Calculated electron affinity and minimum direct gap of films with (100) faces

The table below lists the electron affinity and minimum direct gap of 15 films with (100) faces, calculated with SCAN in VASP 6.6.1. The calculations were performed on crystal structures that had first been relaxed with PBE.

| crystal | crystal structure | film | electron affinity (eV) | minimum direct gap (eV) |
|---|---|---|---|---|
| BaBrCl(100) | P4/nmm | 9.9 Å | 1.731 | 5.423 |
| HfO2(100) | P4_2/nmc | 9.0 Å | 1.814 | 3.690 |
| ZrHfO4(100) | I-4m2 | 8.1 Å | 2.663 | 4.766 |
| Li2AgSb(100) | Cmcm | 4.0 Å | 2.709 | 0.417 |
| Si5Ge(100) | Imm2 | 3.9 Å, H-capped | 2.945 | 2.363 |
| CaMgH4(100) | P2_1/m | 11.5 Å | 3.080 | 3.359 |
| SnPbSe2(100) | P4/nmm | 8.7 Å | 3.632 | 1.060 |
| Si2Sn(100) | I-4m2 | 8.3 Å, H-capped | 3.657 | 1.038 |
| LiBeAs(100) | P4/nmm | 5.6 Å | 3.709 | 0.957 |
| AlB2N3(100) | I-4m2 | 8.2 Å | 3.805 | 1.867 |
| In6BiSb2AsP2(100) | – | 9 Å, Bi at the surface | 4.037 | 0.343 |
| Al2Ga3Sb2As3(100) | I-4m2 | 8.4 Å | 4.103 | 0.865 |
| In2SeS(100) | Pmn2_1 | 8.2 Å | 4.428 | 1.550 |
| AlGa2Sb2As(100) | Imm2 | 6.4 Å | 4.724 | 0.462 |
| GeSnO4(100) | Pmn2_1 | 9.3 Å | 6.293 | 0.727 |

The minimum direct gap and the electron affinity tend to move in opposite directions: crystals with a larger minimum direct gap mostly show a smaller electron affinity. In2SeS(100) departs from this tendency: its minimum direct gap is larger than that of Li2AgSb(100) (1.550 eV against 0.417 eV), yet its electron affinity is larger (4.428 eV against 2.709 eV).